# Lattice parameter a, elastic constant C12 and formation energy of crystals of space group Fm-3m that contain oxygen

For 8 crystals of space group Fm-3m that contain oxygen I give here the lattice parameter a, elastic constant C12 and formation energy. The values come from my own calculations with MACE-MPA-0, run in MACE.

| crystal | a (Å) | C12 (GPa) | formation energy (eV/atom) |
|---|---|---|---|
| Ca2TiReO6 | 7.858 | 112.52 | -2.663 |
| HfNbSn2O6 | 8.249 | 100.96 | -2.266 |
| Ca2TiSnO6 | 7.955 | 93.37 | -2.733 |
| Sr2TiSnO6 | 8.041 | 87.18 | -2.824 |
| Ba2ZrNbO6 | 8.409 | 86.41 | -3.132 |
| Sr2MgOsO6 | 7.978 | 76.43 | -2.376 |
| Sr2LaTiO6 | 8.539 | 56.39 | -2.928 |
| Sc6Ga2O | 8.773 | 54.65 | -0.998 |

I find the highest elastic constant C12 for Ca2TiReO6 and the lowest for Sc6Ga2O, at 112.52 GPa and 54.65 GPa respectively. On the whole, the lattice parameter a is smaller where the elastic constant C12 is higher. The lattice parameter a of HfNbSn2O6 is larger than that of Sr2MgOsO6 (8.249 Å against 7.978 Å), even though HfNbSn2O6 has the higher elastic constant C12 (100.96 GPa against 76.43 GPa).